# Computed volume per atom and density, crystals of space group P4/nmm

Entries: 11 crystals of space group P4/nmm. Columns: volume per atom and density, as calculated with PBE in VASP. Mean atomic mass comes from the formula alone, not from the calculations.

| crystal | volume per atom (Å³) | density (g/cm³) | mean atomic mass (u) |
|---|---|---|---|
| GaN | 13.3 | 5.22 | 41.9 |
| BeTlMo | 16.6 | 10.28 | 103.1 |
| NdHf | 28.2 | 9.51 | 161.4 |
| NaH | 14.1 | 1.41 | 12.0 |
| LaCoPO | 16.6 | 6.12 | 61.2 |
| GeBi5O | 27.0 | 9.96 | 161.9 |
| LiTaO2 | 9.9 | 9.25 | 55.0 |
| PdGe | 16.1 | 9.21 | 89.5 |
| Be2Se | 13.9 | 3.86 | 32.3 |
| HfAlO | 14.2 | 8.64 | 73.8 |
| WS | 15.8 | 11.32 | 108.0 |

Where the density is higher, the mean atomic mass is higher in most cases. BeTlMo and NdHf run against this: BeTlMo has the higher density (10.28 g/cm³ against 9.51 g/cm³), yet its mean atomic mass is lower, 103.1 u against 161.4 u. Although the atoms of NdHf are heavier than those of BeTlMo, each takes up 28.2 Å³ against 16.6 Å³. Since density is mean atomic mass divided by volume per atom, that is the full reason NdHf is less dense. HfAlO and LiTaO2 give one more exception. Although the density of LiTaO2 is higher (9.25 g/cm³ compared with 8.64 g/cm³), the mean atomic mass of LiTaO2 is lower: 55.0 u compared with 73.8 u for HfAlO. Volume per atom: 14.2 Å³ for HfAlO, 9.9 Å³ for LiTaO2. This alone explains why HfAlO is the less dense crystal even with heavier atoms, since density is mean atomic mass over volume per atom. The density is highest for WS and lowest for NaH, at 11.32 g/cm³ and 1.41 g/cm³.